Calculated minimum direct gap, density and mean nearest-neighbour distance for crystals that contain nitrogen

For 10 crystals that contain nitrogen, the minimum direct gap, density and mean nearest-neighbour distance given here come from r2SCAN+D4 calculations run in VASP. Values of mean atomic mass come from the chemical formula rather than from the calculations.

| crystal | structure | minimum direct gap (eV) | density (g/cm³) | mean nearest-neighbour distance (Å) | mean atomic mass (u) |
|---|---|---|---|---|---|
| H4C4NO | C2/c | 2.82 | 1.537 | 1.119 | 8.2 |
| AlNO4 | I-4 | 7.25 | 2.723 | 1.438 | 17.5 |
| Si3N4 | I-43d | 4.94 | 3.507 | 1.740 | 20.0 |
| MgSiN2 | I-42d | 4.27 | 3.191 | 1.831 | 20.1 |
| AlN | wurtzite | 5.00 | 3.302 | 1.882 | 20.5 |
| InB3N4 | P-43m | 3.88 | 5.261 | 1.707 | 25.4 |
| Mg6SbPN2 | P4/mmm | 1.66 | 3.576 | 2.274 | 32.7 |
| AlGa2N3 | P3m1 | 2.84 | 5.247 | 1.911 | 34.7 |
| GaIn3N4 | Pm | 0.38 | 6.780 | 2.049 | 58.8 |
| LuN | rock salt | 1.19 | 11.997 | 2.356 | 94.5 |

The mean atomic mass tends to follow the mean nearest-neighbour distance: a larger mean nearest-neighbour distance usually comes with a higher mean atomic mass. Compare MgSiN2 with InB3N4: the mean nearest-neighbour distance is 1.831 Å against 1.707 Å, while the mean atomic mass is 20.1 u against 25.4 u, so the mean atomic mass of MgSiN2 is lower despite its larger mean nearest-neighbour distance. Among these crystals, the largest mean nearest-neighbour distance belongs to LuN and the smallest mean nearest-neighbour distance to H4C4NO.